The table lists the distance to the site's neighbours, substitution energy and change in volume per atom of 14 aluminium-doped crystals, calculated with PBE in VASP.

\begin{tabular}{lrrrrr}
\hline
crystal & crystal structure & defect & mean distance to neighbours (Å) & substitution energy (eV) & change in volume (\%) \\
\hline
Sn2SeS3 & Ima2 & Al-doped, cell of 24 atoms & 2.4890 & -0.5 & -2.746 \\
Si5Pb & P3m1 & Al-doped, cell of 24 atoms & 2.4245 & -1.2 & -2.518 \\
InSb & wurtzite & Al-doped, cell of 36 atoms & 2.7346 & 0.0 & -1.048 \\
MgZn2O3 & Imm2 & Al-doped, cell of 30 atoms & 1.8119 & -2.7 & -0.138 \\
MgTe & wurtzite & Al-doped, cell of 36 atoms & 2.8121 & 2.1 & 0.205 \\
Si3Ge & R3m & Al-doped, cell of 28 atoms & 2.4394 & 0.8 & 0.522 \\
Ni & fcc & Al-doped, cell of 27 atoms & 2.4970 & -1.6 & 0.532 \\
Mo3Si & Fm-3m & Al-doped, cell of 32 atoms & 2.7136 & 0.2 & 0.547 \\
CoSi & P2\_13 & Al-doped, cell of 32 atoms & 2.5686 & 0.1 & 0.670 \\
HfPdSi & Pnma & Al-doped, cell of 24 atoms & 2.6992 & 1.0 & 0.825 \\
ScNi2 & cubic Laves & Al-doped, cell of 24 atoms & 2.4415 & -0.4 & 1.578 \\
Si3Ge3N8 & Pm & Al-doped, cell of 28 atoms & 1.8386 & -1.3 & 1.792 \\
BN & zinc blende & Al-doped, cell of 54 atoms & 1.7572 & 2.5 & 2.716 \\
MgHgPtSi & P6\_3mc & Al-doped, cell of 32 atoms & 2.8712 & -1.3 & 3.793 \\
\hline
\end{tabular}

Of all entries, Al-doped BN has the highest substitution energy (2.5 eV) and Al-doped MgZn2O3 the lowest substitution energy (-2.7 eV). The distance to the site's neighbours does not follow the substitution energy in any clear way here.

Each defect is neutral, and its energy is taken relative to the pure elements, with which atoms are exchanged.